Here are 11 crystals with the fluorite structure with their lattice parameter a and elastic constant C12. The values were calculated with r2SCAN, using the unnamed plane-wave code. I should add that the mean atomic mass was not calculated in the runs. You get it from the formula alone.

| crystal | a (Å) | C12 (GPa) | mean atomic mass (u) |
|---|---|---|---|
| ScH2 | 4.763 | 61 | 15.7 |
| LuH2 | 4.993 | 63 | 59.0 |
| ZrO2 | 5.089 | 104 | 41.1 |
| CoSi2 | 5.315 | 159 | 38.4 |
| CdF2 | 5.388 | 74 | 50.1 |
| LaH2 | 5.666 | 49 | 47.0 |
| LiGa2 | 5.894 | 38 | 48.8 |
| AlGa2 | 6.144 | 58 | 55.5 |
| ZrS2 | 6.256 | 48 | 51.8 |
| ZnIn2 | 6.541 | 39 | 98.3 |
| GaSn2 | 6.838 | 46 | 102.4 |

There is a tendency for a higher elastic constant C12 to go with a smaller lattice parameter a. It is a tendency, not a strict rule. An example that does not fit is CoSi2, whose elastic constant C12 of 159 GPa is higher than the 61 GPa of ScH2, while its lattice parameter a, at 5.315 Å, is larger than the 4.763 Å of ScH2. The elastic constant C12 is highest for CoSi2 (159 GPa) and lowest for LiGa2 (38 GPa).